In this table you will find 9 lead-doped crystals. I computed their substitution energy, change in volume per atom and distance to the site's neighbours with PET-OMat-S, running UPET.

| crystal | crystal structure | defect | substitution energy (eV) | change in volume (%) | mean distance to neighbours (Å) |
|---|---|---|---|---|---|
| ScInO3 | R3c | Pb-doped, cell of 40 atoms | 2.16 | 1.33 | 2.3725 |
| ZrN | rock salt | Pb-doped, cell of 32 atoms | 6.63 | 2.81 | 2.4739 |
| GaInCdSe4 | I-4 | Pb-doped, cell of 35 atoms | 1.40 | 2.67 | 2.8188 |
| V3Al | Pm-3n | Pb-doped, cell of 32 atoms | 1.35 | 1.83 | 2.8239 |
| VCu3Se4 | P-43m | Pb-doped, cell of 32 atoms | 1.22 | 7.39 | 2.8404 |
| AlGaIn3Sb5 | R3m | Pb-doped, cell of 40 atoms | 0.72 | 0.86 | 2.9585 |
| GaIn4Sb5 | R3m | Pb-doped, cell of 30 atoms | 0.68 | 1.17 | 2.9743 |
| Li5Al4 | P-3m1 | Pb-doped, cell of 36 atoms | 0.45 | 2.69 | 3.0171 |
| Ba4Bi3 | I-43d | Pb-doped, cell of 28 atoms | 1.04 | 0.29 | 3.8201 |

At one end of the range in substitution energy stands Pb-doped ZrN with 6.63 eV, at the other Pb-doped Li5Al4 with 0.45 eV. On the whole, crystals with a higher substitution energy have a smaller distance to the site's neighbours, though the rule is not strict. Compare Pb-doped Ba4Bi3 and Pb-doped GaIn4Sb5. The substitution energy is 1.04 eV for Pb-doped Ba4Bi3 and 0.68 eV for Pb-doped GaIn4Sb5, the distance to the site's neighbours 3.8201 Å and 2.9743 Å. Here the crystal with the higher substitution energy has the larger distance to the site's neighbours, contrary to the trend. The defects are neutral, and their energies are for atoms exchanged with the pure elements.